## The density, volume per atom and density of states near the Fermi level of crystals of three elements

Calculations with r2SCAN+rVV10 in the unnamed code yield the density, volume per atom and density of states near the Fermi level for 8 crystals of three elements. These values make up the table. The mean atomic mass in the table comes from the chemical formula, not from the calculations.

| crystal | density (g/cm³) | volume per atom (Å³) | mean atomic mass (u) | DOS within 0.2 eV of the Fermi level (states/eV per atom) |
|---|---|---|---|---|
| Al4Pt3Ir (R3) | 12.9 | 14.3 | 111 | 0.43 |
| Ti4C3O (Cmmm) | 5.1 | 10.0 | 30 | 0.31 |
| TiNbS4 (P-6m2) | 3.8 | 19.6 | 45 | 0.47 |
| Al2CoCu (P4/mmm) | 6.1 | 12.0 | 44 | 0.44 |
| Ba2CuO3 (Immm) | 6.4 | 16.8 | 64 | 0.11 |
| CdSnTe2 (P4mm) | 6.2 | 32.8 | 122 | 0.27 |
| Ni4SiGe3 (Cm) | 7.8 | 12.8 | 60 | 0.34 |
| CoNi2Si6 (Immm) | 5.0 | 12.6 | 38 | 0.13 |

On the whole, the crystals with the higher mean atomic mass are also those with the larger volume per atom. Al4Pt3Ir and TiNbS4 form an exception. The mean atomic mass of Al4Pt3Ir (111 u) is higher than that of TiNbS4 (45 u). Even so, the volume per atom of Al4Pt3Ir (14.3 Å³) is smaller than that of TiNbS4 (19.6 Å³). At 32.8 Å³, the volume per atom of CdSnTe2 is the largest in the table. At the other end stands Ti4C3O, with 10.0 Å³.